Crystals that contain sulfur: formation energy, effective electron mass and effective hole mass

This table covers 15 crystals that contain sulfur. It gives their formation energy, effective electron mass and effective hole mass, calculated with optB88-vdW. The program was SIESTA 5.4.2. The mean atomic mass is not a calculated result. It follows from the formula.

\begin{tabular}{lrrrr}
\hline
crystal & formation energy (eV/atom) & electron mass (mₑ) & hole mass (mₑ) & mean atomic mass (u) \\
\hline
Zn6Se5S (R3) & -0.738 & 0.102 & 0.290 & 68.3 \\
Ga3InSe2S2 (P3m1) & -0.671 & 0.111 & 0.222 & 68.3 \\
Zn4CdSe2S3 (R3m) & -0.874 & 0.125 & 0.358 & 62.8 \\
GaInS2 (R3m) & -0.704 & 0.133 & 0.247 & 62.2 \\
Mg2Cd2TeS3 (P3m1) & -1.079 & 0.146 & 0.302 & 62.2 \\
LiLu4InS8 (F-43m) & -1.977 & 0.215 & 0.485 & 77.0 \\
Mg4CdSe2S3 (R3m) & -1.427 & 0.224 & 0.627 & 46.4 \\
Mg7Se3S4 (R3m) & -1.562 & 0.229 & 0.795 & 38.2 \\
HgPbS2 (P3m1) & -0.423 & 0.237 & 0.678 & 118.0 \\
BaSrZn2S2O2 (Amm2) & -2.110 & 0.243 & 0.655 & 56.5 \\
LiLu4AlS8 (F-43m) & -2.064 & 0.378 & 0.554 & 70.7 \\
Pb2SeSO6 (Pm) & -1.215 & 0.524 & 2.415 & 62.1 \\
WMo3S8 (P-6m2) & -1.201 & 0.690 & 0.798 & 60.7 \\
Rb2Pt3S4 (Fmmm) & -0.948 & 0.859 & 0.916 & 98.3 \\
NaMn2InS4 (I-42m) & -0.908 & 1.697 & 1.591 & 47.0 \\
\hline
\end{tabular}

There is a positive tendency. Where the effective electron mass is larger, the effective hole mass is mostly larger too. Not every pair fits. For LiLu4AlS8 the effective electron mass is 0.378 mₑ and the effective hole mass is 0.554 mₑ. For Mg7Se3S4 they are 0.229 mₑ and 0.795 mₑ. The effective hole mass of LiLu4AlS8 is smaller, although its effective electron mass is larger. Rb2Pt3S4 and Pb2SeSO6 form a further exception. With 0.859 mₑ, Rb2Pt3S4 has a larger effective electron mass than Pb2SeSO6 with 0.524 mₑ. But the effective hole mass of Rb2Pt3S4 is smaller: 0.916 mₑ for Rb2Pt3S4, 2.415 mₑ for Pb2SeSO6. NaMn2InS4 has the largest effective electron mass in the table, 1.697 mₑ. Zn6Se5S has the smallest effective electron mass, 0.102 mₑ.

These calculations do not show whether all of these crystals can be made. Some exist only on paper.